Crystals that contain lithium, calculated maximum zone-centre phonon frequency without LO shift and Debye temperature

This table holds calculated maximum zone-centre phonon frequency without LO shift and Debye temperature of 12 crystals that contain lithium. Method: r2SCAN, program: unnamed code.

| crystal | structure | max. phonon at Γ, no LO shift (cm⁻¹) | elastic Debye temperature (K) |
|---|---|---|---|
| LiIn3 | Cu3Au type | 216.86 | 166.1 |
| LiBiTe2 | R-3m | 186.86 | 181.4 |
| LiAuGe | P6_3/mmc | 330.76 | 197.4 |
| LiHf2 | I4/mmm | 379.34 | 210.4 |
| LiAg7 | Fm-3m | 273.05 | 246.1 |
| LiScCo4Se8 | F-43m | 336.03 | 285.0 |
| Li3Cu | Cu3Au type | 428.82 | 301.9 |
| LiAlCo4Se8 | F-43m | 371.30 | 336.6 |
| LiGa | Fd-3m | 364.51 | 401.7 |
| LiCo2Sn | Heusler | 431.57 | 446.1 |
| Li2TaNbO6 | R3 | 902.52 | 545.6 |
| LiNbO3 | R3c | 889.01 | 572.2 |

Where the maximum zone-centre phonon frequency without LO shift is higher, the Debye temperature is usually higher too. LiHf2 does not fit this trend. Its maximum zone-centre phonon frequency without LO shift is higher than that of LiScCo4Se8 (379.34 cm⁻¹ against 336.03 cm⁻¹), yet its Debye temperature is lower (210.4 K against 285.0 K). Li3Cu and LiGa likewise go against the tendency. The maximum zone-centre phonon frequency without LO shift of Li3Cu is higher (428.82 cm⁻¹ against 364.51 cm⁻¹), and still its Debye temperature is lower (301.9 K against 401.7 K).